The table below lists the maximum zone-centre phonon frequency without LO shift, band gap and elastic constant C11 of 7 crystals that contain chlorine, all calculated with PW91 in SIESTA.

| crystal | structure | max. phonon at Γ, no LO shift (cm⁻¹) | band gap (eV) | C11 (GPa) |
|---|---|---|---|---|
| Sc2PCl3 | P4/mmm | 268.8 | 0.000 | 135.16 |
| KAgCl2 | P-3m1 | 173.0 | 2.755 | 37.91 |
| Na3CuCl4 | P-43m | 214.9 | 2.004 | 27.75 |
| Na3BrCl2 | P-6m2 | 241.2 | 3.990 | 39.18 |
| RbAgCl2 | P-3m1 | 170.9 | 2.665 | 35.65 |
| MgCdAsCl | P-6m2 | 223.1 | 0.000 | 61.05 |
| ZnCdAsCl | P-6m2 | 226.1 | 0.000 | 46.71 |

There is a general tendency for the maximum zone-centre phonon frequency without LO shift to be higher where the elastic constant C11 is higher. MgCdAsCl and Na3BrCl2 run against this tendency. Although the elastic constant C11 of MgCdAsCl is higher, 61.05 GPa as against 39.18 GPa, its maximum zone-centre phonon frequency without LO shift (223.1 cm⁻¹) is lower than that of Na3BrCl2 (241.2 cm⁻¹).

Measured band gaps are usually larger than those calculated with PW91.